## Table of band gap and lattice parameter a for crystals of space group R-3m that contain oxygen

The values of band gap and lattice parameter a in this table are calculated, not measured. They come from LDA runs in ABINIT for 7 crystals of space group R-3m that contain oxygen. The mean atomic mass is given for reference. It follows from the formula alone.

| crystal | band gap (eV) | a (Å) | mean atomic mass (u) |
|---|---|---|---|
| Zr2CO | 0.0 | 3.24 | 52.61 |
| NaCoO2 | 0.7 | 2.86 | 28.48 |
| HgPbO2 | 0.9 | 3.74 | 109.95 |
| NaRhO2 | 1.2 | 3.09 | 39.47 |
| BaHgO2 | 2.5 | 4.04 | 92.48 |
| SrHgO2 | 2.5 | 3.75 | 80.05 |
| SrCaO2 | 3.2 | 3.45 | 39.92 |

The lattice parameter a is largest for BaHgO2, with 4.04 Å. It is smallest for NaCoO2, with 2.86 Å. The mean atomic mass and the lattice parameter a tend to rise together. Some crystals do not follow this. Compare Zr2CO with SrCaO2. The mean atomic mass of Zr2CO is higher, at 52.61 u versus 39.92 u. Its lattice parameter a, at 3.24 Å versus 3.45 Å, is smaller all the same. Split the table into the 3 crystals that contain mercury and the rest. The mean lattice parameter a is 3.84 Å for the first group and 3.16 Å for the second. As a rule, LDA underestimates band gaps compared with measurement.